**Point defects in crystals that contain titanium, change in volume per atom, density of states near the Fermi level and distance to the site's neighbours**

The table lists change in volume per atom, density of states near the Fermi level and distance to the site's neighbours for 10 point defects in crystals that contain titanium, all calculated with r2SCAN in the unnamed code.

```
crystal,crystal structure,defect,change in volume (%),DOS within 0.4 eV of the Fermi level (states/eV per atom),mean distance to neighbours (Å)
Ti2GaN,P6_3/mmc,"Al-doped, cell of 32 atoms",0.17,0.415,2.891
Ti5Se4,I4/m,"I-doped, cell of 27 atoms",1.29,0.716,2.790
Ti2CN,R-3m,"S-doped, cell of 28 atoms",4.04,0.329,2.332
YZr2Ti,P3m1,4.17% Lu,0.40,1.151,3.180
Ti2Sn,P6_3/mmc,12.5% Sb,-0.10,0.857,2.924
Ti3IrSi4,Pm,25% Bi,15.36,0.571,2.930
TiNb2N3,Cmcm,12.5% Hf,0.81,0.380,2.215
ThTiB4,Cmmm,6.25% C,-1.32,0.243,1.870
TiW2MoO8,Cm,4.17% N,0.72,0.229,1.933
Ti3WSi2Ge2,Pm,"As-doped, cell of 32 atoms",0.64,0.548,2.849
```

On the whole, crystals with a larger distance to the site's neighbours also have a higher density of states near the Fermi level, though not without exception. Al-doped Ti2GaN goes against this: its distance to the site's neighbours is larger than that of I-doped Ti5Se4 (2.891 Å against 2.790 Å), yet its density of states near the Fermi level of 0.415 states/eV per atom is lower than the 0.716 states/eV per atom of I-doped Ti5Se4. The largest distance to the site's neighbours in the table is that of YZr2Ti with 4.17% Lu (3.180 Å), the smallest that of ThTiB4 with 6.25% C (1.870 Å). Al-doped Ti2GaN and Ti2Sn with 12.5% Sb have nearly the same distance to the site's neighbours (2.891 Å and 2.924 Å) but clearly different densities of states near the Fermi level (0.415 states/eV per atom and 0.857 states/eV per atom).